### Volume per atom, formation energy and density of crystals of three elements: calculated values

For 13 crystals of three elements, the volume per atom, formation energy and density were calculated with the unnamed plane-wave code at the r2SCAN level. The results are given in the table. The column for the mean atomic mass is given by the formula and does not depend on the calculations.

```json
[
  {"crystal": "AlCu2Sn3", "structure": "Fmm2", "mean atomic mass (u)": 85, "volume per atom (Å³)": 19.14, "formation energy (eV/atom)": 0.1439, "density (g/cm³)": 7.38},
  {"crystal": "Si5SnAs8", "structure": "Pm", "mean atomic mass (u)": 61, "volume per atom (Å³)": 24.02, "formation energy (eV/atom)": 0.1040, "density (g/cm³)": 4.24},
  {"crystal": "ScAuC", "structure": "P6_3mc", "mean atomic mass (u)": 85, "volume per atom (Å³)": 15.12, "formation energy (eV/atom)": 0.0169, "density (g/cm³)": 9.30},
  {"crystal": "Ta3AlRu8", "structure": "R3m", "mean atomic mass (u)": 115, "volume per atom (Å³)": 15.19, "formation energy (eV/atom)": -0.0287, "density (g/cm³)": 12.56},
  {"crystal": "Ti3Al2W3", "structure": "R32", "mean atomic mass (u)": 94, "volume per atom (Å³)": 15.76, "formation energy (eV/atom)": -0.1683, "density (g/cm³)": 9.87},
  {"crystal": "Ni2PdSn", "structure": "Heusler", "mean atomic mass (u)": 86, "volume per atom (Å³)": 13.74, "formation energy (eV/atom)": -0.1803, "density (g/cm³)": 10.35},
  {"crystal": "Ta3Mo2C5", "structure": "Immm", "mean atomic mass (u)": 79, "volume per atom (Å³)": 10.82, "formation energy (eV/atom)": -0.4041, "density (g/cm³)": 12.19},
  {"crystal": "NbMoSi", "structure": "Fmmm", "mean atomic mass (u)": 72, "volume per atom (Å³)": 15.30, "formation energy (eV/atom)": -0.4564, "density (g/cm³)": 7.85},
  {"crystal": "TaWN2", "structure": "P-6", "mean atomic mass (u)": 98, "volume per atom (Å³)": 11.17, "formation energy (eV/atom)": -0.7771, "density (g/cm³)": 14.60},
  {"crystal": "Ti3C2N", "structure": "I4/mmm", "mean atomic mass (u)": 30, "volume per atom (Å³)": 9.90, "formation energy (eV/atom)": -1.3781, "density (g/cm³)": 5.08},
  {"crystal": "ZrHfN2", "structure": "P6_3/mmc", "mean atomic mass (u)": 74, "volume per atom (Å³)": 11.88, "formation energy (eV/atom)": -1.9734, "density (g/cm³)": 10.40},
  {"crystal": "LuAgO2", "structure": "I4_1/amd", "mean atomic mass (u)": 79, "volume per atom (Å³)": 13.71, "formation energy (eV/atom)": -2.3638, "density (g/cm³)": 9.53},
  {"crystal": "Lu2Si2O7", "structure": "P2_1/m", "mean atomic mass (u)": 47, "volume per atom (Å³)": 12.29, "formation energy (eV/atom)": -3.4653, "density (g/cm³)": 6.36}
]
```

A larger volume per atom is, in most cases, accompanied by a higher formation energy. Not every pair fits. For LuAgO2 the volume per atom is 13.71 Å³ and the formation energy is −2.3638 eV/atom. For Ta3Mo2C5 they are 10.82 Å³ and −0.4041 eV/atom. The formation energy of LuAgO2 is lower, although its volume per atom is larger. Although Ni2PdSn and LuAgO2 have almost equal volumes per atom (13.74 Å³ and 13.71 Å³), a clear difference in the formation energy is found, with −0.1803 eV/atom against −2.3638 eV/atom. The volume per atom ranges from 9.90 Å³ for Ti3C2N to 24.02 Å³ for Si5SnAs8.